In this exercise we work with 9 crystals that contain oxygen, whose volume per atom, maximum atomic spin moment and formation energy were computed at the PBE+U level in VASP. Only the mean atomic mass was obtained without calculation, simply from the formula. These calculations say nothing about whether each crystal can be made, and some are known only on paper.

| crystal | structure | volume per atom (Å³) | max. spin moment of an atom (μB) | mean atomic mass (u) | formation energy (eV/atom) |
|---|---|---|---|---|---|
| VCdCu5O6 | Cc | 11.81 | 1.1 | 44.4 | -1.152 |
| Na3TlCoO3 | Cc | 16.96 | 2.6 | 47.5 | -1.298 |
| Rb2Ni2Sb2O7 | P-3m1 | 19.67 | 2.0 | 49.5 | -1.484 |
| NaMn3NiO8 | Cm | 10.80 | 3.3 | 28.8 | -1.603 |
| Mg2NiIrO6 | P2_1/c | 10.29 | 1.7 | 39.6 | -1.888 |
| MnCr3P4O16 | Pm | 11.47 | 3.9 | 24.6 | -2.534 |
| Sr2AlCoO5 | Ima2 | 13.33 | 2.9 | 37.9 | -2.762 |
| Ba2CrO4 | Pnma | 17.54 | 1.9 | 55.8 | -2.769 |
| Ba3SrCrO6 | C2/c | 16.87 | 2.1 | 58.9 | -2.806 |

The formation energy ranges from -2.806 eV/atom for Ba3SrCrO6 up to -1.152 eV/atom for VCdCu5O6. No clear connection between maximum atomic spin moment and formation energy can be read from these values. Averaged over the 3 crystals that contain chromium, the formation energy comes to -2.703 eV/atom, compared with -1.698 eV/atom for the rest.